The table below lists the maximum gap near the Fermi level, distance to the site's neighbours and change in volume per atom of 17 hafnium-doped crystals, all calculated with PBE in the unnamed plane-wave code.

\begin{tabular}{lrrrrr}
\hline
crystal & crystal structure & defect & max. gap near the Fermi level (eV) & mean distance to neighbours (Å) & change in volume (\%) \\
\hline
ScAuSn & half-Heusler & Hf-doped, cell of 24 atoms & 0.20 & 2.7966 & -0.082 \\
LuYSe2F2 & R-3m & Hf-doped, cell of 24 atoms & 1.39 & 2.7196 & -1.896 \\
Cs3La3Si2I4 & Cc & Hf-doped, cell of 24 atoms & 0.30 & 2.5985 & -3.515 \\
Sc7InN8 & C2/m & Hf-doped, cell of 48 atoms & 0.40 & 2.2245 & 0.076 \\
LuYAl2O6 & Imm2 & Hf-doped, cell of 40 atoms & 4.36 & 2.1945 & -0.233 \\
ZrO2 & P2\_1/c & Hf-doped, cell of 24 atoms & 3.67 & 2.1646 & -0.202 \\
La4Ti3O12 & R-3 & Hf-doped, cell of 38 atoms & 2.66 & 2.1383 & -1.387 \\
In2SiGeO7 & Cm & Hf-doped, cell of 44 atoms & 2.25 & 2.1087 & 1.256 \\
TaNbAl2O8 & Pnc2 & Hf-doped, cell of 48 atoms & 3.01 & 2.0990 & 1.020 \\
TaNbO5 & Immm & Hf-doped, cell of 28 atoms & 2.00 & 2.0538 & 1.566 \\
Zr3TiO8 & I-42m & Hf-doped, cell of 48 atoms & 3.40 & 2.0537 & -0.094 \\
V3Bi3N8 & Pm & Hf-doped, cell of 28 atoms & 0.70 & 2.0470 & 1.124 \\
ZnSnF6 & Pm & Hf-doped, cell of 32 atoms & 2.09 & 2.0337 & 0.359 \\
Si3Ge2SnN8 & Pm & Hf-doped, cell of 28 atoms & 2.06 & 2.0219 & 5.167 \\
TaNb2BiO10 & Amm2 & Hf-doped, cell of 28 atoms & 1.13 & 2.0118 & 3.998 \\
ZrCdSeC & P3m1 & Hf-doped, cell of 36 atoms & 0.92 & 1.9787 & 0.032 \\
V2ZnO6 & C2 & Hf-doped, cell of 36 atoms & 2.40 & 1.9427 & 2.879 \\
\hline
\end{tabular}

There is a rough inverse trend. A larger change in volume per atom usually comes with a smaller distance to the site's neighbours. Hf-doped TaNbO5 and Hf-doped ZrCdSeC go against this. Hf-doped TaNbO5 has the larger change in volume per atom of the two (1.566 % against 0.032 %), yet its distance to the site's neighbours is larger: 2.0538 Å against 1.9787 Å. The largest distance to the site's neighbours belongs to Hf-doped ScAuSn (2.7966 Å), the smallest to Hf-doped V2ZnO6 (1.9427 Å).